## Calculated mean nearest-neighbour distance and density for a set of crystals that contain nickel

Here are the calculated mean nearest-neighbour distance and density for 18 crystals that contain nickel, obtained with PBE in CP2K. The mean atomic mass is not an output of the calculations but is fixed by the formula.

| crystal | structure | mean nearest-neighbour distance (Å) | density (g/cm³) | mean atomic mass (u) |
|---|---|---|---|---|
| LiNiAsO4 | I-4 | 1.811 | 3.67 | 29 |
| LiNiIO6 | P312 | 1.940 | 4.52 | 32 |
| Ni2NCl | P4_2 | 1.920 | 4.74 | 42 |
| CoNi3Si4 | R3 | 2.359 | 6.37 | 43 |
| Ni3PtSi8 | P4/mmm | 2.381 | 5.80 | 50 |
| Al2Ni3Cu3 | R-3m | 2.486 | 7.26 | 53 |
| CoNiPt2Si8 | R3m | 2.368 | 6.88 | 61 |
| NiGe | NiAs type | 2.449 | 7.60 | 66 |
| Al5NiW2 | P4/mmm | 2.662 | 7.98 | 70 |
| Zn4Ni3Pt | R3 | 2.472 | 9.85 | 79 |
| ZrNiPtSi2 | I-4m2 | 2.457 | 8.83 | 80 |
| Nb2NiPtSi2 | P2_1/m | 2.438 | 9.42 | 83 |
| Ni4Re | I4/m | 2.508 | 12.15 | 84 |
| In2NiCu2Ag | P-6m2 | 2.620 | 8.80 | 87 |
| InNi2Sn | Heusler | 2.762 | 8.98 | 88 |
| Ni2PdPtIr4Si8 | Cm | 2.391 | 10.33 | 88 |
| Ni3Pt3Si2 | Pmmm | 2.596 | 13.07 | 102 |
| LuNiBi | half-Heusler | 2.788 | 11.01 | 148 |

In most cases, the crystal with the higher mean atomic mass also has the larger mean nearest-neighbour distance. Ni2PdPtIr4Si8 and Al5NiW2 go against this. The mean atomic mass of Ni2PdPtIr4Si8 is higher (88 u against 70 u), but its mean nearest-neighbour distance is smaller (2.391 Å against 2.662 Å). The mean nearest-neighbour distance is largest for LuNiBi (2.788 Å) and smallest for LiNiAsO4 (1.811 Å).